### Crystals that contain hydrogen: band gap and density

Below are the band gap and density of 10 crystals that contain hydrogen. We calculated them with PBEsol, using VASP. Mean atomic mass comes from the chemical formula alone. No calculation was needed for it.

| crystal | structure | mean atomic mass (u) | band gap (eV) | density (g/cm³) |
|---|---|---|---|---|
| Ti4H7F | P-43m | 18.13 | 0.00 | 3.98 |
| TiNbH4 | P4/mmm | 24.13 | 0.00 | 5.47 |
| HfTeH2 | P4/mmm | 77.03 | 0.00 | 6.30 |
| GaBiH6 | Fm-3m | 35.59 | 0.00 | 4.26 |
| TiH2 | rutile | 16.63 | 0.00 | 3.58 |
| LiH | P6_3/mmc | 3.97 | 1.51 | 0.72 |
| CsH | rock salt | 66.96 | 2.05 | 3.62 |
| KNa3H4 | Pm-3m | 14.01 | 2.77 | 1.44 |
| CaHF | P4_222 | 20.03 | 3.21 | 2.53 |
| CsHSeO4 | P2_1/c | 39.55 | 3.86 | 3.76 |

HfTeH2 has the highest density in the table, at 6.30 g/cm³. LiH has the lowest density, at 0.72 g/cm³. Here mean atomic mass and density mostly rise together. A higher mean atomic mass usually comes with a higher density. CsH and TiNbH4 break the pattern. With 66.96 u against 24.13 u, CsH has the higher mean atomic mass. Its density of 3.62 g/cm³ is lower than the 5.47 g/cm³ of TiNbH4. Density is mean atomic mass divided by volume per atom. For CsH the volume per atom is 30.7 Å³, and for TiNbH4 it is 7.3 Å³. So CsH is less dense, even with its heavier atoms.